The formation energy and Young's modulus of crystals that contain oxygen

The values in the table below are the formation energy and Young's modulus of 12 crystals that contain oxygen, calculated with SevenNet-l3i5 using SevenNet 0.13.0. The mean atomic mass is listed only for reference, since it follows from the formula rather than from the calculations.

| crystal | formation energy (eV/atom) | Young's modulus (GPa) | mean atomic mass (u) |
|---|---|---|---|
| Gd2LuScO6 (P2_1/c) | -3.52 | 180.2 | 63.0 |
| Sc4Ti3O12 (R-3) | -3.24 | 228.5 | 27.1 |
| BaMgSeO (Pm) | -1.99 | 28.2 | 64.2 |
| TaO2 (Pa-3) | -2.35 | 71.7 | 71.0 |
| YTiO3 (R3c) | -3.17 | 132.3 | 37.0 |
| BaYO3 (Imma) | -2.72 | 91.9 | 54.8 |
| LuScAl2O6 (P2_1/c) | -3.12 | 172.1 | 37.0 |
| Ba5SrGaBiO2 (Pmm2) | -1.38 | 33.3 | 108.5 |
| LiTaGeO5 (Pnma) | -2.32 | 126.0 | 42.6 |
| Ca2AgO3 (C2/m) | -1.98 | 116.3 | 39.3 |
| Na4IrRuO6 (C2) | -1.26 | 110.9 | 40.1 |
| YSc2AlO6 (P-6m2) | -3.20 | 134.0 | 30.2 |

Sc4Ti3O12 comes out with the highest Young's modulus in the table (228.5 GPa), and BaMgSeO with the lowest Young's modulus (28.2 GPa). The Young's modulus and the formation energy broadly run against each other here, so that a higher Young's modulus usually comes with a lower formation energy. Ca2AgO3 and TaO2 go against the trend. With a Young's modulus of 116.3 GPa, Ca2AgO3 lies above TaO2 at 71.7 GPa, while its formation energy is higher, at -1.98 eV/atom against -2.35 eV/atom. The mean Young's modulus is 51.1 GPa for the 3 crystals that contain barium and 141.3 GPa for all the others.